Calculated lattice parameter b, density of states near the Fermi level and density of crystals of space group Pmmm that contain platinum

Below are 9 crystals of space group Pmmm that contain platinum. The lattice parameter b, density of states near the Fermi level and density shown for them are r2SCAN results from GPAW.

| crystal | b (Å) | DOS within 0.2 eV of the Fermi level (states/eV per atom) | density (g/cm³) |
|---|---|---|---|
| Al4NiCu2Pt | 5.857 | 0.231 | 7.756 |
| Mg3PtTe2Se2 | 5.626 | 0.323 | 6.218 |
| AlCuAgPt | 3.888 | 0.341 | 11.274 |
| CoPdPtW | 3.864 | 1.079 | 15.866 |
| TiPtSi2 | 3.801 | 0.514 | 8.742 |
| NiPtRu2 | 3.789 | 1.372 | 14.166 |
| FeCoPdPt | 3.778 | 0.454 | 12.644 |
| AlNiAgPt | 3.771 | 0.280 | 11.497 |
| NiPtIr2 | 3.719 | 1.182 | 19.344 |

The lattice parameter b and the density tend to go opposite ways. A larger lattice parameter b usually comes with a lower density. There can be exceptions. CoPdPtW and AlNiAgPt break the pattern. The lattice parameter b of CoPdPtW is larger: 3.864 Å against 3.771 Å. But its density is higher: 15.866 g/cm³ against 11.497 g/cm³. Take TiPtSi2 and NiPtRu2. The lattice parameter b barely differs, 3.801 Å versus 3.789 Å. The density does differ, 8.742 g/cm³ versus 14.166 g/cm³.